The table below lists the minimum direct gap and density of 11 crystals of space group R3m, as calculated with PBE in VASP.

```
crystal      minimum direct gap (eV)  density (g/cm³)
Lu2ScInN4                       1.72            9.142
ZrZnSb2                         0.90            5.134
K3Li3AsP                        1.16            1.807
Sn2Pb5Se2S5                     0.16            6.913
ZnS                             2.03            4.007
Sc2AlIn2N5                      2.02            5.997
LiBiTe2                         1.25            5.026
Mg2ZnCdTe4                      1.11            4.545
MgPb4Te2Se3                     0.66            7.395
Si7Ge                           1.25            2.688
MgZn4Se5                        1.28            4.663
```

No clear tendency links the density with the minimum direct gap in this set of crystals. The highest density in the table belongs to Lu2ScInN4 (9.142 g/cm³), the lowest to K3Li3AsP (1.807 g/cm³).